Listed below are 7 crystals that contain zinc together with their band gap and effective electron mass. The values come from r2SCAN-L calculations performed in VASP 6.6.1. Before these calculations, all structures were relaxed with HSE06. Of the quantities listed, the mean atomic mass is the one determined by the formula and not by the calculations.

```
crystal	structure	band gap (eV)	mean atomic mass (u)	electron mass (mₑ)
ZnInAsSe	R3m	0.4	83.5	0.050
Zn2GaAgS4	Aem2	1.0	54.6	0.177
ZnSiP2	P-4m2	1.0	38.9	0.402
Zn3Si2GeP6	C2	0.8	42.6	0.226
Zn2GaAgS4	Ama2	0.6	54.6	0.170
Zn3SiGe2P6	C2	0.6	46.3	0.202
ZnGeP2	P-4m2	0.4	50.0	0.180
```

Of all entries, ZnSiP2 shows the largest effective electron mass (0.402 mₑ). At the other end stands ZnInAsSe, with 0.050 mₑ. There is a general tendency for the effective electron mass to decrease as the mean atomic mass increases, with some departures from it. Averaged over the 3 crystals that contain silicon, the effective electron mass is 0.277 mₑ. The remaining crystals average 0.144 mₑ.

Not every crystal considered here is necessarily one that can be made, and calculations of this kind do not settle the question. Some exist only on paper.